Calculated elastic constant C44, volume per atom and elastic constant C33 of crystals of space group P4/mmm that contain germanium

Below are 6 crystals of space group P4/mmm that contain germanium with their elastic constant C44, volume per atom and elastic constant C33. The values come from PBEsol calculations run in Quantum ESPRESSO 7.5.

| crystal | C44 (GPa) | volume per atom (Å³) | C33 (GPa) |
|---|---|---|---|
| HfGeN2 | 50.1 | 11.5 | 391.0 |
| ZrHfGe2 | 24.0 | 19.6 | 298.1 |
| HfVGe2 | 11.6 | 17.5 | 287.4 |
| GeSnS2 | 19.5 | 21.4 | 169.9 |
| GeSnSe2 | 23.0 | 24.0 | 163.7 |
| GeSnTe2 | 20.8 | 28.4 | 153.3 |

Where the elastic constant C33 is higher, the volume per atom is mostly smaller. ZrHfGe2 and HfVGe2 go against this. Although ZrHfGe2 has the higher elastic constant C33 of the two (298.1 GPa and 287.4 GPa), its volume per atom of 19.6 Å³ is larger than the 17.5 Å³ of HfVGe2.